### The substitution energy and change in volume per atom of point defects in crystals that contain cobalt

Listed below are 10 point defects in crystals that contain cobalt together with their substitution energy and change in volume per atom, as calculated with PBEsol using GPAW.

```json
[
  {"crystal": "Co4Si3Ge", "crystal structure": "R3", "defect": "Zn-doped, cell of 32 atoms", "substitution energy (eV)": 2.35, "change in volume (%)": 1.741},
  {"crystal": "CoNi3Si2", "crystal structure": "Pmc2_1", "defect": "Sb-doped, cell of 24 atoms", "substitution energy (eV)": 2.11, "change in volume (%)": 3.541},
  {"crystal": "CoNi3Si8", "crystal structure": "Cmmm", "defect": "As-doped, cell of 24 atoms", "substitution energy (eV)": 1.11, "change in volume (%)": 1.854},
  {"crystal": "CoSi2", "crystal structure": "fluorite", "defect": "Ga-doped, cell of 24 atoms", "substitution energy (eV)": 0.83, "change in volume (%)": 1.141},
  {"crystal": "CoSi", "crystal structure": "P2_13", "defect": "Pd-doped, cell of 32 atoms", "substitution energy (eV)": 0.82, "change in volume (%)": 1.811},
  {"crystal": "CoP3", "crystal structure": "Im-3", "defect": "Pt-doped, cell of 32 atoms", "substitution energy (eV)": 0.73, "change in volume (%)": 2.328},
  {"crystal": "YCo2B2", "crystal structure": "I4/mmm", "defect": "Mn-doped, cell of 25 atoms", "substitution energy (eV)": 0.71, "change in volume (%)": 0.965},
  {"crystal": "Co8Si7Ge", "crystal structure": "R3", "defect": "Ni-doped, cell of 32 atoms", "substitution energy (eV)": 0.17, "change in volume (%)": 0.231},
  {"crystal": "CoNiPdSi6", "crystal structure": "P3m1", "defect": "Pt-doped, cell of 36 atoms", "substitution energy (eV)": -0.08, "change in volume (%)": 1.713},
  {"crystal": "NbCo3", "crystal structure": "Cu3Au type", "defect": "Ta-doped, cell of 32 atoms", "substitution energy (eV)": -0.22, "change in volume (%)": 0.066}
]
```

With 3.541 %, the change in volume per atom of Sb-doped CoNi3Si2 is the largest in the table. That of Ta-doped NbCo3, 0.066 %, is the smallest. The table shows a tendency for the substitution energy to be higher in crystals whose change in volume per atom is larger.

One counterexample is Pt-doped CoP3, whose change in volume per atom of 2.328 % is larger than that of Zn-doped Co4Si3Ge (1.741 %). Its substitution energy of 0.73 eV is nevertheless lower than the 2.35 eV found for Zn-doped Co4Si3Ge. The trend also fails for Pt-doped CoNiPdSi6 relative to Mn-doped YCo2B2. Although the change in volume per atom of Pt-doped CoNiPdSi6, at 1.713 %, is larger than the 0.965 % of Mn-doped YCo2B2, the substitution energy of Pt-doped CoNiPdSi6 is lower, with −0.08 eV compared with 0.71 eV. Although the change in volume per atom of Zn-doped Co4Si3Ge (1.741 %) is close to that of Pt-doped CoNiPdSi6 (1.713 %), their substitution energy differs clearly: 2.35 eV against −0.08 eV. Defect energies here refer to neutral defects and to atoms exchanged with the pure elements.